Calculated density, minimum optical phonon frequency, maximum zone-centre phonon frequency without LO shift and mean nearest-neighbour distance of crystals of space group I4_1/amd that contain oxygen

This section turns to 16 crystals of space group I4_1/amd that contain oxygen, whose density, minimum optical phonon frequency, maximum zone-centre phonon frequency without LO shift and mean nearest-neighbour distance were computed with PET-OMAD-S as implemented in UPET 0.3.1 and are listed in the table that follows.

| crystal | density (g/cm³) | min. optical phonon at Γ (cm⁻¹) | max. phonon at Γ, no LO shift (cm⁻¹) | mean nearest-neighbour distance (Å) |
|---|---|---|---|---|
| YTaO4 | 6.40 | 75 | 915 | 1.917 |
| LaVO4 | 4.54 | 80 | 842 | 1.838 |
| VInO4 | 5.22 | 40 | 901 | 1.780 |
| LuVO4 | 6.23 | 89 | 853 | 1.798 |
| TaInO4 | 8.15 | −80 | 875 | 2.002 |
| BiPO4 | 6.43 | 82 | 988 | 1.701 |
| ZrO2 | 4.82 | 120 | 604 | 2.062 |
| TiO2 | 3.91 | 125 | 612 | 1.926 |
| GeO2 | 5.52 | 191 | 790 | 1.875 |
| LiInO2 | 5.83 | 138 | 555 | 2.171 |
| InPO4 | 5.24 | 95 | 1029 | 1.664 |
| TaAlO4 | 7.10 | 135 | 951 | 1.782 |
| HfO2 | 8.45 | 108 | 639 | 2.047 |
| SnSiO4 | 5.47 | 130 | 977 | 1.712 |
| LuTaO4 | 8.18 | −65 | 890 | 1.907 |
| LuAsO4 | 6.65 | 96 | 832 | 1.817 |

Within this set, HfO2 has the highest density, at 8.45 g/cm³, whereas TiO2 has the lowest density, at 3.91 g/cm³. In this table, the density and the minimum optical phonon frequency do not appear to be related in any clear way. Averaging the density separately gives 7.46 g/cm³ for the 4 crystals that contain tantalum and 5.69 g/cm³ for the rest of the table.

Where the table of phonon frequencies contains a negative value, this stands for an imaginary frequency. A structure with such a mode is not stable in the form in which it was calculated.